# Notes on single layers: band gap and maximum atomic spin moment

Below are 14 single layers. For each, the band gap and maximum atomic spin moment were calculated with PBE, using PySCF. The crystal structures had been relaxed beforehand with PBEsol.

| crystal | band gap (eV) | max. spin moment of an atom (μB) |
|---|---|---|
| MoCl3 | 0.54 | 0.92 |
| VSeS | 0.00 | 1.07 |
| VAlTe4 | 0.00 | 1.62 |
| CrCl3 | 2.01 | 3.10 |
| Cr2BrCl5 | 1.90 | 3.11 |
| Cr2Br3Cl3 | 1.81 | 3.14 |
| CrBr2Cl | 1.75 | 3.15 |
| CrBr3 | 1.75 | 3.18 |
| VMn2SbS5 | 0.00 | 4.60 |
| MnBiSbTe4 | 0.54 | 4.62 |
| MnBi2Te4 | 0.73 | 4.64 |
| VMn2SbSe5 | 0.00 | 4.67 |
| MnBi2Se4 | 0.66 | 4.69 |
| MnBi2S4 | 0.90 | 4.71 |

Among these crystals, the maximum atomic spin moment of MnBi2S4 is largest, namely 4.71 μB. That of MoCl3 is smallest, namely 0.92 μB. The table gives no sign of a clear link between the maximum atomic spin moment and the band gap. Of the crystals listed, 6 contain manganese. Their mean maximum atomic spin moment is 4.66 μB. The mean for the remainder is 2.41 μB.